Below are 16 crystals that contain lead with their elastic constant C12 and formation energy. The values come from PET-MAD-S 1.6 calculations in UPET.

```
crystal                    C12 (GPa)  formation energy (eV/atom)
GePbP2 (I-42d)                 56.04                        0.08
MgPbAsP (R3m)                  41.48                       −0.17
SiSn2Pb (P3m1)                 33.97                        0.22
CsPbI3 (cubic perovskite)       4.51                       −1.32
SnPb3 (P-4m2)                  19.76                        0.15
Pb2SbBr (P4/mmm)               43.37                       −0.33
Si4GePbN8 (R3m)               126.19                       −0.38
SiGe3Pb2 (P3m1)                34.49                        0.27
Cd2PbSe3 (P-3m1)               42.16                       −0.66
SiSnPb3 (R3m)                  29.22                        0.29
GeSnPb4 (P3m1)                 28.54                        0.19
Pb2SbI (P3m1)                  15.83                       −0.36
ZnPbSeS (R3m)                  31.17                       −0.65
Ge2Pb (P-6m2)                  35.17                        0.21
Li2Pb (antifluorite)           22.43                       −0.11
Ge4Pb7C3 (R3m)                 33.89                        0.88
```

At 0.88 eV/atom, the formation energy of Ge4Pb7C3 is the highest in the table. That of CsPbI3, −1.32 eV/atom, is the lowest. No clear link between the formation energy and the elastic constant C12 can be seen here. For the 6 crystals that contain germanium, the mean formation energy is 0.21 eV/atom. The remaining crystals give −0.29 eV/atom.

Bear in mind that some of these crystals exist only on paper, and calculations like these cannot tell whether all of them can be made.